The table below lists 8 crystals of space group Pmmm with their longitudinal speed of sound, lattice parameter c, lattice parameter b and density of states near the Fermi level, all calculated with PBEsol in SIESTA.

\begin{tabular}{lrrrr}
\hline
crystal & longitudinal speed of sound (km/s) & c (Å) & b (Å) & DOS within 0.2 eV of the Fermi level (states/eV per atom) \\
\hline
TaW2Mo & 5.29 & 4.5051 & 4.4785 & 0.405 \\
TiCoCu2 & 5.57 & 4.8140 & 3.8703 & 0.610 \\
TaNbW2 & 4.80 & 4.5494 & 4.5280 & 0.710 \\
TiVGe2 & 5.72 & 4.5204 & 3.7562 & 0.719 \\
TaVW2 & 4.86 & 4.4490 & 4.4356 & 0.878 \\
TiTaW2 & 4.68 & 4.5397 & 4.4848 & 1.214 \\
CuRh3 & 6.04 & 5.2881 & 3.7252 & 1.281 \\
CuPd3 & 4.86 & 5.3807 & 3.8111 & 1.369 \\
\hline
\end{tabular}

CuRh3 has the highest longitudinal speed of sound in the table at 6.04 km/s, and TiTaW2 the lowest longitudinal speed of sound at 4.68 km/s. The lattice parameter b and the longitudinal speed of sound tend to move in opposite directions in this table.

TaW2Mo and CuPd3 go against this: the lattice parameter b of TaW2Mo is larger (4.4785 Å against 3.8111 Å), yet its longitudinal speed of sound is higher (5.29 km/s against 4.86 km/s). The 4 crystals that contain tantalum have a mean longitudinal speed of sound of 4.91 km/s, against 5.55 km/s for the rest.